Computed band gaps of crystals with the antifluorite structure

The table lists band gaps for 8 crystals with the antifluorite structure, calculated at the PBE0@PBE level with GPAW. The crystal structures were relaxed beforehand with PBEsol. The mean atomic mass is not a calculated result but follows from the formula.

```
crystal	mean atomic mass (u)	band gap (eV)
Rb2Te	100	3.405
Rb2Se	83	3.451
Rb2S	68	3.749
Na2Te	58	3.514
K2O	31	4.081
Li2Se	31	4.466
Na2S	26	4.204
Li2O	10	7.364
```

Among these crystals, the largest band gap belongs to Li2O and the smallest band gap to Rb2Te. A larger band gap generally goes with a lower mean atomic mass across these crystals. The tendency does not hold for Rb2S and Na2Te. With a larger band gap (3.749 eV against 3.514 eV), Rb2S still has a higher mean atomic mass (68 u against 58 u). For the 3 crystals that contain rubidium, the mean band gap comes to 3.535 eV, while the other crystals give 4.726 eV. The band gap decreases steadily through Rb2S 3.749 eV, Rb2Se 3.451 eV, Rb2Te 3.405 eV, where a single element descends its group.